### Table of point defects in crystals that contain germanium with their density of states near the Fermi level and defect formation energy

Calculations with PBE, run in CP2K 2026.2, provide the density of states near the Fermi level and defect formation energy of the 16 point defects in crystals that contain germanium in the table below.

```
crystal      crystal structure                                                            defect  DOS within 0.4 eV of the Fermi level (states/eV per atom)  defect formation energy (eV)
BaSrAl7Ge                 P4mm                                  O interstitial, cell of 31 atoms                                                      0.309                         −4.06
Si2Ge3C3                  P3m1                        Ge vacancy (site 2 of 3), cell of 31 atoms                                                      0.142                         −2.02
Ge2Sn                     P3m1                 Ge-on-Sn antisite (site 3 of 4), cell of 36 atoms                                                      0.132                         −0.45
Si3Ge2Sn2C3               P3m1                 Si-on-Ge antisite (3-fold site), cell of 30 atoms                                                      0.069                         −0.19
W2SiGeO8                  Pmmm                  Ge-on-W antisite (site 1 of 2), cell of 36 atoms                                                      0.231                          0.15
WMoSi2Ge2                   Cm  Ge-on-Si antisite (next to 5 Ge, 2 Mo and 3 W), cell of 36 atoms                                                      0.199                          0.59
W2MoSi5Ge                   Cm  Ge-on-Si antisite (next to 3 Mo, 5 Si and 2 W), cell of 27 atoms                                                      0.164                          0.71
Ge                         R-3                        Ge vacancy (site 1 of 2), cell of 31 atoms                                                      0.248                          1.10
ScAuGe                  P6_3mc                                      Au vacancy, cell of 35 atoms                                                      0.234                          1.19
NaAlGe                  P4/nmm                                      Ge vacancy, cell of 23 atoms                                                      0.210                          1.43
Ti8Si7Ge                  P2/m                        Si vacancy (site 3 of 5), cell of 31 atoms                                                      0.678                          1.90
Na2Au2GePb                  Cm                                  B interstitial, cell of 25 atoms                                                      0.263                          1.98
W2MoSi4Ge2                Imm2                                      Ge vacancy, cell of 26 atoms                                                      0.356                          2.01
TaW3Si7Ge                   Cm                        Si vacancy (site 6 of 7), cell of 35 atoms                                                      0.311                          2.85
MoSiGe                  Pmn2_1                       Ge vacancy (10-fold site), cell of 23 atoms                                                      0.380                          3.15
W2SiGe                    Pmm2                                      Si vacancy, cell of 31 atoms                                                      0.451                          3.33
```

Of all entries, the Si vacancy in Ti8Si7Ge has the highest density of states near the Fermi level, at 0.678 states/eV per atom, and the Si-on-Ge antisite in Si3Ge2Sn2C3 the lowest density of states near the Fermi level, at 0.069 states/eV per atom. When we move to crystals whose density of states near the Fermi level is higher, the defect formation energy mostly becomes higher too. The tendency does not hold for the O interstitial in BaSrAl7Ge and the Ge-on-Si antisite in W2MoSi5Ge. Although the O interstitial in BaSrAl7Ge has a higher density of states near the Fermi level (0.309 states/eV per atom against 0.164 states/eV per atom), its defect formation energy is lower than that of the Ge-on-Si antisite in W2MoSi5Ge (−4.06 eV against 0.71 eV). Another exception comes from the Si vacancy in Ti8Si7Ge and the Si vacancy in TaW3Si7Ge. The density of states near the Fermi level of the Si vacancy in Ti8Si7Ge is higher (0.678 states/eV per atom versus 0.311 states/eV per atom), yet the Si vacancy in Ti8Si7Ge has a lower defect formation energy than the Si vacancy in TaW3Si7Ge, with 1.90 eV compared with 2.85 eV. Compare the O interstitial in BaSrAl7Ge and the Si vacancy in TaW3Si7Ge: the density of states near the Fermi level is 0.309 states/eV per atom and 0.311 states/eV per atom, nearly equal, while the defect formation energy is −4.06 eV and 2.85 eV.

The calculations treat the defects as neutral and take the pure elements as the source and sink of exchanged atoms.